Calculations with HSE06 in VASP were made for 11 crystals that contain carbon, and the minimum direct gaps obtained from them are listed below. The atomic positions and cells had been relaxed with PBE before the present calculations were made. The column with the mean atomic mass did not come from the calculations but from the formulas.

```
crystal            mean atomic mass (u)  minimum direct gap (eV)
Si5SnC6 (P31m)                    27.60                      3.3
Ca2SiCO6 (R32)                    21.62                      5.8
SnC (wurtzite)                    65.36                      1.7
SiGeSn3C3 (R3m)                   61.61                      0.2
K2PdC2 (P-3m1)                    41.73                      2.3
Al2CS (R3m)                       24.51                      2.7
ZrC (zinc blende)                 51.62                      0.9
SiPbC2 (P-4m2)                    64.83                      1.8
HfSi3C4 (P3m1)                    38.85                      1.6
Ag2CO3 (C2/c)                     45.96                      3.1
Al4C3 (R-3m)                      20.57                      2.9
```

The mean atomic mass and the minimum direct gap largely ran against each other: a higher mean atomic mass usually came with a smaller minimum direct gap. One exception was Si5SnC6: its mean atomic mass was higher than that of Al4C3 (27.60 u against 20.57 u), yet its minimum direct gap, 3.3 eV, was larger than the 2.9 eV of Al4C3. SnC and SiGeSn3C3 also ran against the tendency. SnC had the higher mean atomic mass, 65.36 u against 61.61 u, but its minimum direct gap was larger, 1.7 eV compared with 0.2 eV.